This exercise uses 18 crystals that contain neodymium. Their volume per atom and density come from calculations with PET-OMat-S in UPET. The mean atomic mass is not a calculated result. It follows from the formula. The calculations say nothing about whether each crystal can actually be made. Some of them exist only on paper.

| crystal | volume per atom (Å³) | density (g/cm³) | mean atomic mass (u) |
|---|---|---|---|
| LaNdB8C4 (I4/mmm) | 9.372 | 5.286 | 30 |
| NdH3C3O6 (R3m) | 10.513 | 3.393 | 21 |
| NdAlO3 (cubic perovskite) | 10.742 | 6.778 | 44 |
| Nd2VCrO6 (P4/mmm) | 12.004 | 6.743 | 49 |
| NdYO3 (P3m1) | 14.741 | 6.334 | 56 |
| NdRh3C (Pm-3m) | 15.079 | 10.241 | 93 |
| NdPO4 (P6_222) | 15.822 | 4.184 | 40 |
| NdFeAuSi3 (P-6m2) | 16.661 | 7.995 | 80 |
| NdAl2Ni (Cmcm) | 19.080 | 5.589 | 64 |
| NdO (P6_3/mmc) | 19.116 | 6.960 | 80 |
| Nd2SeO2 (P-3m1) | 19.747 | 6.718 | 80 |
| NdAl4AuGe2 (R-3m) | 20.651 | 5.974 | 74 |
| NdO (zinc blende) | 21.368 | 6.226 | 80 |
| NdSmZn2 (Heusler) | 24.513 | 7.204 | 106 |
| NdGa (Cmcm) | 26.535 | 6.695 | 107 |
| NaNdMgHg (F-43m) | 26.667 | 6.104 | 98 |
| NdMg (P4/mmm) | 29.446 | 4.752 | 84 |
| KNdTe2 (R-3m) | 38.270 | 4.757 | 110 |

Crystals with a higher mean atomic mass mostly have a larger volume per atom as well. Compare NdRh3C and NdAl4AuGe2. The mean atomic mass is higher for NdRh3C, 93 u against 74 u. Still, the volume per atom of NdRh3C is smaller, 15.079 Å³ against 20.651 Å³.

The tendency fails for NdSmZn2 and NdMg too. For NdSmZn2, the mean atomic mass is 106 u. For NdMg, it is 84 u. So NdSmZn2 has the higher mean atomic mass. But the volume per atom of NdSmZn2 is 24.513 Å³, and that of NdMg is 29.446 Å³. The volume per atom of NdSmZn2 is therefore smaller. The volume per atom ranges from 9.372 Å³ for LaNdB8C4 to 38.270 Å³ for KNdTe2.